Using UPET at the PET-OMat-S+D3(BJ) level, we calculated the density and volume per atom of 16 crystals that contain chlorine. The results are tabulated below. Note on the mean atomic mass: it follows from the composition and is not an output of the calculations.

```
crystal,structure,mean atomic mass (u),density (g/cm³),volume per atom (Å³)
Li4NCl,R-3m,13,1.819,11.746
PdH12C12N2Cl4,P-1,14,2.039,11.359
CaClF,P4/nmm,32,3.078,17.001
LiGaCl4,C2/m,36,2.876,21.025
Mg2BrCl3,P3m1,39,2.825,23.009
K2CuCl4,P4/mmm,41,2.370,28.375
K2PdCl4,P4/mmm,47,2.703,28.642
InCuCl4,R-3m,53,3.893,22.760
AlCuBr2Cl2,Cm,54,3.867,22.991
TaSbCl8,Cmmm,59,3.571,27.265
HfCl4,P2/c,64,3.881,27.408
CsRbIn2BrCl5,Imm2,71,3.454,33.902
MgPbBr2Cl2,Cm,77,4.485,28.523
Cs2RbBiCl6,Fm-3m,77,3.346,38.358
NbI2Cl2,Immm,84,4.639,29.898
CsCl,rock salt,84,3.292,42.460
```

In terms of volume per atom, the extremes are CsCl (42.460 Å³) and PdH12C12N2Cl4 (11.359 Å³). Crystals with a larger volume per atom generally have a higher mean atomic mass as well, although the trend is not without exceptions. Compare K2CuCl4 with AlCuBr2Cl2: the former has the larger volume per atom, at 28.375 Å³ against 22.991 Å³, but its mean atomic mass of 41 u is lower than the 54 u of AlCuBr2Cl2. K2PdCl4 and TaSbCl8 provide a further counter-example. The volume per atom is larger for K2PdCl4 than for TaSbCl8, at 28.642 Å³ and 27.265 Å³ respectively, whereas the mean atomic mass of K2PdCl4 (47 u) is lower than that of TaSbCl8 (59 u). The mean volume per atom is 38.240 Å³ among the 3 crystals that contain caesium and 23.077 Å³ among the rest.